The values of density of states near the Fermi level, bulk modulus, Poisson's ratio and formation energy shown here for 20 crystals of space group P6_3/mmc come from PBEsol calculations carried out in VASP.

```
crystal,DOS within 0.2 eV of the Fermi level (states/eV per atom),bulk modulus (GPa),Poisson's ratio,formation energy (eV/atom)
YP,0.049,70,0.38,-1.385
Li2CuAs,0.084,58,0.21,-0.518
Li2CuP,0.091,66,0.20,-0.580
Nb2AlN,0.287,207,0.26,-0.849
Ag3Pt,0.290,152,0.36,0.028
LiAgGe,0.295,69,0.36,-0.188
ZrAs,0.302,130,0.27,-1.218
Zr2GaC,0.369,138,0.22,-0.802
NbMnC2,0.421,326,0.28,-0.037
LaZnPd2,0.430,96,0.35,-0.720
Nb2SiS,0.450,177,0.32,-0.620
NbP,0.496,147,0.37,-0.584
NbNi3,0.555,234,0.31,-0.318
Ti2Sn,0.608,125,0.28,-0.406
NbPt3,0.644,284,0.33,-0.676
Zr2RuC,0.677,189,0.31,-0.504
V2SnC,0.743,148,0.27,-0.437
V2InN,0.774,172,0.27,-0.746
TiAlAu,0.908,145,0.32,-0.546
Ti2In,1.342,116,0.30,-0.157
```

Knowing the formation energy of a crystal in this table tells one little about its Poisson's ratio. In this set, Li2CuP has the lowest Poisson's ratio, at 0.20, and YP the highest Poisson's ratio, at 0.38.